Values of energy above the bulk, mean nearest-neighbour distance and layer spacing were computed with PBE+D3(BJ) in GPAW 26.7.0 for 18 sheets that contain bromine. They are listed below.

<table>
<tr><th>crystal</th><th>form</th><th>energy above the bulk (J/m²)</th><th>mean nearest-neighbour distance (Å)</th><th>layer spacing (Å)</th></tr>
<tr><td>LaBr2</td><td>2 layers</td><td>0.251</td><td>3.04</td><td>6.89</td></tr>
<tr><td>Nb3Br8</td><td>3 layers</td><td>0.363</td><td>2.62</td><td>6.45</td></tr>
<tr><td>MoPBr</td><td>3 layers</td><td>1.115</td><td>2.50</td><td>6.19</td></tr>
<tr><td>LiCuBr2</td><td>2 layers</td><td>0.298</td><td>2.49</td><td>5.33</td></tr>
<tr><td>MgCdBr2Cl2</td><td>2 layers</td><td>0.200</td><td>2.60</td><td>6.16</td></tr>
<tr><td>ScNbP2Br2</td><td>3 layers</td><td>0.439</td><td>2.51</td><td>5.80</td></tr>
<tr><td>Zn2PBr</td><td>2 layers</td><td>0.315</td><td>2.36</td><td>6.81</td></tr>
<tr><td>ZnGeBr6</td><td>5 layers</td><td>0.215</td><td>2.52</td><td>6.16</td></tr>
<tr><td>ZrAsBr</td><td>2 layers</td><td>0.441</td><td>2.69</td><td>6.24</td></tr>
<tr><td>Bi2I3Br3</td><td>2 layers</td><td>0.186</td><td>2.96</td><td>6.80</td></tr>
<tr><td>NaBiAsBr</td><td>2 layers</td><td>1.387</td><td>2.75</td><td>7.64</td></tr>
<tr><td>ScVAs2Br2</td><td>2 layers</td><td>0.435</td><td>2.51</td><td>6.15</td></tr>
<tr><td>Bi2I5Br</td><td>2 layers</td><td>0.198</td><td>3.02</td><td>6.91</td></tr>
<tr><td>VAsBr</td><td>2 layers</td><td>0.696</td><td>2.52</td><td>6.15</td></tr>
<tr><td>WAsBr</td><td>2 layers</td><td>0.683</td><td>2.59</td><td>6.27</td></tr>
<tr><td>PtPBr</td><td>5 layers</td><td>0.408</td><td>2.48</td><td>5.99</td></tr>
<tr><td>YBr3</td><td>2 layers</td><td>0.179</td><td>2.79</td><td>6.42</td></tr>
<tr><td>Cd2AsBr</td><td>2 layers</td><td>0.295</td><td>2.64</td><td>7.13</td></tr>
</table>

The largest layer spacing in the table is that of NaBiAsBr, 7.64 Å, and the smallest is that of LiCuBr2, 5.33 Å. For most crystals in the table, a larger layer spacing corresponds to a larger mean nearest-neighbour distance. This does not hold for Zn2PBr and MgCdBr2Cl2: Zn2PBr has the larger layer spacing of the two, 6.81 Å compared with 6.16 Å, while its mean nearest-neighbour distance of 2.36 Å is smaller than the 2.60 Å of MgCdBr2Cl2. Zn2PBr and Bi2I3Br3 have nearly the same layer spacing (6.81 Å and 6.80 Å) but clearly different mean nearest-neighbour distances (2.36 Å and 2.96 Å).